# Computed Poisson's ratio, bulk modulus, Young's modulus and band gap for a set of crystals of space group P-3m1 that contain scandium

Using GPAW at the PBEsol level, the Poisson's ratio, bulk modulus, Young's modulus and band gap were computed for 6 crystals of space group P-3m1 that contain scandium, and the table below reports them. Band gaps calculated with PBEsol are usually smaller than measured ones.

```
crystal    Poisson's ratio  bulk modulus (GPa)  Young's modulus (GPa)  band gap (eV)
ScAl2InO6            0.294              204.25                 250.57            2.9
LuScAl2O6            0.290              200.14                 252.35            3.8
ScIn2N3              0.257              192.44                 280.51            1.2
LuMg3Sc2             0.269               50.56                  70.24            0.0
Lu2Mg3Sc             0.269               49.03                  67.85            0.0
Sc2Se3               0.314               25.19                  28.16            1.1
```

For most pairs of crystals in the table, the one whose band gap is larger also has the higher bulk modulus. Not every pair fits the tendency. The band gap of Sc2Se3 (1.1 eV) is larger than that of LuMg3Sc2 (0.0 eV), but the bulk modulus of Sc2Se3, 25.19 GPa, is lower than the 50.56 GPa found for LuMg3Sc2.